## Data on films that contain hydrogen: minimum direct gap, electron affinity and ionisation energy

Listed here are 10 films that contain hydrogen with their minimum direct gap, electron affinity and ionisation energy. All values were calculated with HSE06 in VASP. All calculations use structures relaxed beforehand with PBE.

\begin{tabular}{lrrrrr}
\hline
crystal & crystal structure & film & minimum direct gap (eV) & electron affinity (eV) & ionisation energy (eV) \\
\hline
Ge3H(0001) & – & 10 Å, H-capped, H at the surface & 0.8 & 4.0 & 4.729 \\
Li2PdH4(101) & I4/mmm & 14.7 Å & 3.0 & 3.5 & 6.286 \\
AlHO2(110) & Pnma & 4.1 Å & 5.6 & 2.2 & 7.830 \\
LiMgH3(11-20) & R3c & 7.4 Å & 4.3 & 2.1 & 6.063 \\
Ca2HN(11-20) & P-3m1 & 7.0 Å & 1.5 & 1.4 & 2.847 \\
BaHCl(100) & P4/nmm & 4.4 Å & 5.2 & 1.3 & 6.434 \\
Sr2H3I(11-20) & P-3m1 & 10.6 Å & 3.1 & 1.1 & 4.146 \\
K2HCl(11-20) & R-3m & 8.6 Å & 3.8 & 1.0 & 4.725 \\
CsH(110) & CsCl type & 10.9 Å & 3.5 & 0.8 & 3.459 \\
RbBH4(001) & F-43m & 13.9 Å & 6.7 & 0.8 & 7.504 \\
\hline
\end{tabular}

At 7.830 eV, the ionisation energy of AlHO2(110) is the highest in the table, while Ca2HN(11-20) has the lowest, 2.847 eV. There is a tendency for the ionisation energy to be higher where the minimum direct gap is larger. Compared with Li2PdH4(101), K2HCl(11-20) has the larger minimum direct gap (3.8 eV against 3.0 eV), but its ionisation energy, 4.725 eV, is lower than the 6.286 eV of Li2PdH4(101). An exception of the same kind is CsH(110) compared with Ge3H(0001). Here CsH(110) has the larger minimum direct gap (3.5 eV against 0.8 eV for Ge3H(0001)), and its ionisation energy is nevertheless lower (3.459 eV against 4.729 eV).